# Young's modulus, formation energy and Debye temperature of crystals that contain molybdenum

Below are 16 crystals that contain molybdenum with their Young's modulus, formation energy and Debye temperature. All values were calculated with MACE-MPA-0 using MACE.

| crystal | structure | Young's modulus (GPa) | formation energy (eV/atom) | elastic Debye temperature (K) |
|---|---|---|---|---|
| CuPtRuMo9 | P4mm | 94.78 | 0.1007 | 236 |
| HfMoC | P3m1 | 151.33 | -0.4487 | 305 |
| AlCu2Mo | P4/mmm | 153.65 | -0.0075 | 381 |
| Fe3Mo | Cu3Au type | 168.92 | 0.1091 | 382 |
| NiMo3 | P2/m | 193.93 | 0.1166 | 368 |
| TiMoC | P3m1 | 217.41 | -0.5172 | 490 |
| AlFe2Mo | Heusler | 233.53 | -0.1977 | 485 |
| ReW6Mo | P-4m2 | 245.44 | 0.1345 | 298 |
| Zr4MoN5 | R-3m | 264.45 | -1.4239 | 538 |
| Hf4MoN5 | R-3m | 294.27 | -1.4960 | 437 |
| ReMo4 | C2/m | 301.47 | 0.0287 | 407 |
| TaCo6Mo | P4/mmm | 309.76 | -0.1218 | 483 |
| CrMoP2 | P-3m1 | 322.70 | -0.5701 | 625 |
| TaMo2Si5Ge | Cm | 369.36 | -0.3999 | 606 |
| TiIr3Ru3Mo | P4mm | 406.88 | -0.3128 | 449 |
| TaCrMo2N4 | P3m1 | 422.32 | -0.5678 | 622 |

Crystals with a higher Debye temperature mostly have a lower formation energy. Compare TaMo2Si5Ge with Hf4MoN5: Debye temperature 606 K against 437 K, formation energy -0.3999 eV/atom against -1.4960 eV/atom. The Debye temperature of TaMo2Si5Ge is higher, yet its formation energy is higher. Mean formation energy: -1.1626 eV/atom for the 3 crystals that contain nitrogen, -0.1605 eV/atom for the rest.